Listed below are 10 point defects in crystals that contain tantalum together with their defect formation energy, outward shift of the neighbours and maximum shift of a host atom. These values were obtained from PET-OMat-S calculations in UPET.

| crystal | crystal structure | defect | defect formation energy (eV) | mean outward shift of neighbours (Å) | max. shift of a host atom (Å) |
|---|---|---|---|---|---|
| TaNbVC3 | P3m1 | V vacancy, cell of 23 atoms | 4.162 | 0.05 | 0.11 |
| TaNb3N4 | P-6m2 | N vacancy (next to 4 Nb and 2 Ta), cell of 23 atoms | 3.700 | 0.01 | 0.03 |
| Ta3Nb | Fm-3m | Ta vacancy (next to 4 Nb and 4 Ta), cell of 31 atoms | 2.452 | -0.13 | 0.16 |
| SrTaO3 | cubic perovskite | Sr-on-Ta antisite, cell of 40 atoms | 1.132 | 0.15 | 0.15 |
| TaWMo | I4mm | Mo-on-Ta antisite, cell of 27 atoms | 0.345 | -0.02 | 0.02 |
| ZrTaCu | I4mm | Ta-on-Zr antisite, cell of 27 atoms | 0.335 | -0.03 | 0.09 |
| TiTaNb2C2 | P3m1 | Nb-on-Ta antisite, cell of 24 atoms | 0.218 | 0.01 | 0.01 |
| LiTa2AgO6 | R3 | Ta-on-Ag antisite, cell of 40 atoms | -0.317 | -0.37 | 0.40 |
| TaWN2 | Pmm2 | W vacancy, cell of 31 atoms | -1.356 | 0.08 | 0.10 |
| TaW2N3 | P-62c | W vacancy (site 1 of 2), cell of 35 atoms | -1.593 | 0.08 | 0.13 |

At 0.15 Å, the outward shift of the neighbours of the Sr-on-Ta antisite in SrTaO3 is the largest in this set. That of the Ta-on-Ag antisite in LiTa2AgO6, at -0.37 Å, is the smallest. No clear relation between outward shift of the neighbours and maximum shift of a host atom is apparent in this table.

The defects are neutral, and their energies refer to atoms exchanged with the pure elements.